The table lists maximum zone-centre phonon frequency without LO shift, Poisson's ratio and Young's modulus for 17 crystals of space group Pmn2_1, calculated with PET-OMAD-S in UPET.

```
crystal     max. phonon at Γ, no LO shift (cm⁻¹)  Poisson's ratio  Young's modulus (GPa)
CuAg2Pb                                      170             0.36                   61.2
BaSrCa2Sn2                                   176             0.24                   43.8
In2AsP                                       317             0.30                   70.5
IrSbS                                        355             0.27                  188.5
Zn2GaAgS4                                    359             0.33                   73.2
Pt2SiSn                                      377             0.35                  141.0
TiPdSi2                                      393             0.36                  135.5
FeSeS                                        399             0.19                  265.9
GePb2C                                       469             0.31                   62.6
Ge7C                                         545             0.27                  108.9
Ge3C                                         620             0.26                  147.3
NbWC                                         673             0.29                  331.2
WMoC                                         684             0.31                  354.5
MgCdW2O6                                     719             0.32                  223.7
MgCdGe2O6                                    723             0.28                  266.1
B2PN                                         995             0.18                  429.0
GaHO2                                       2186             0.23                  249.7
```

GaHO2 has the highest maximum zone-centre phonon frequency without LO shift in the table, 2186 cm⁻¹, and CuAg2Pb the lowest, 170 cm⁻¹. The maximum zone-centre phonon frequency without LO shift and the Young's modulus tend to increase together across the table. Counterexample: GePb2C, maximum zone-centre phonon frequency without LO shift 469 cm⁻¹, Young's modulus 62.6 GPa, against IrSbS, maximum zone-centre phonon frequency without LO shift 355 cm⁻¹, Young's modulus 188.5 GPa. The maximum zone-centre phonon frequency without LO shift is higher for GePb2C, the Young's modulus lower.